# Calculated transverse speed of sound and elastic constant C44 of crystals that contain selenium

The table below gives the transverse speed of sound and elastic constant C44 of 6 crystals that contain selenium, all calculated with optB88-vdW in CP2K.

```
crystal	structure	transverse speed of sound (km/s)	C44 (GPa)
Zn3HgSeS3	P3m1	2.09	19
LiInSe2	P-4m2	1.84	19
RuSe2	Pa-3	3.41	74
CdSe	zinc blende	1.58	19
PbSe	rock salt	1.88	17
CdSe	rock salt	2.11	25
```

As a rule, though not without exceptions, the crystals whose transverse speed of sound is higher also have the higher elastic constant C44. The tendency does not hold for PbSe and CdSe (zinc blende). With a transverse speed of sound of 1.88 km/s, PbSe exceeds CdSe (zinc blende) (1.58 km/s), while its elastic constant C44 of 17 GPa is lower than the 19 GPa of CdSe (zinc blende). At one end of the range stands RuSe2, with an elastic constant C44 of 74 GPa. At the other stands PbSe, with 17 GPa.